# Calculated effective hole mass, effective electron mass and band gap of crystals that contain oxygen

For 8 crystals that contain oxygen, the effective hole mass, effective electron mass and band gap were calculated with PBE using VASP 6.6.1, and the results are collected in the following table. The geometries were taken from an earlier relaxation with PBEsol. The column for the mean atomic mass requires no calculation, as its values are determined by the chemical formula alone.

```json
[
  {"crystal": "SiGeO4 (C2/m)", "hole mass (mₑ)": 1.3, "electron mass (mₑ)": 0.4, "mean atomic mass (u)": 27.45, "band gap (eV)": 3.0},
  {"crystal": "Zr2Pb3O7 (I4/mmm)", "hole mass (mₑ)": 0.5, "electron mass (mₑ)": 0.4, "mean atomic mass (u)": 76.34, "band gap (eV)": 2.1},
  {"crystal": "ZrSn2PbO6 (Fm-3m)", "hole mass (mₑ)": 0.5, "electron mass (mₑ)": 0.3, "mean atomic mass (u)": 63.18, "band gap (eV)": 1.8},
  {"crystal": "Mg6SnO7 (R-3m)", "hole mass (mₑ)": 1.4, "electron mass (mₑ)": 0.8, "mean atomic mass (u)": 26.90, "band gap (eV)": 0.5},
  {"crystal": "HfSiSn2O8 (Pmmm)", "hole mass (mₑ)": 2.0, "electron mass (mₑ)": 0.3, "mean atomic mass (u)": 47.67, "band gap (eV)": 1.7},
  {"crystal": "HfSiCO6 (P1)", "hole mass (mₑ)": 2.8, "electron mass (mₑ)": 1.9, "mean atomic mass (u)": 34.95, "band gap (eV)": 4.8},
  {"crystal": "AlCuW2O8 (C2/c)", "hole mass (mₑ)": 2.5, "electron mass (mₑ)": 1.5, "mean atomic mass (u)": 48.85, "band gap (eV)": 0.8},
  {"crystal": "HfSi2SnO8 (Pmmm)", "hole mass (mₑ)": 1.5, "electron mass (mₑ)": 0.5, "mean atomic mass (u)": 40.11, "band gap (eV)": 2.0}
]
```

Averaged over the 4 crystals that contain tin, the effective electron mass is 0.5 mₑ, compared with 1.1 mₑ for the others. In these crystals, a larger effective electron mass generally goes along with a larger effective hole mass. A counterexample is provided by SiGeO4, whose effective electron mass of 0.4 mₑ is larger than the 0.3 mₑ of HfSiSn2O8, while its effective hole mass of 1.3 mₑ is smaller than that of HfSiSn2O8, which is 2.0 mₑ.

These calculations do not settle whether every crystal listed can be made, and some of them have so far existed only on paper.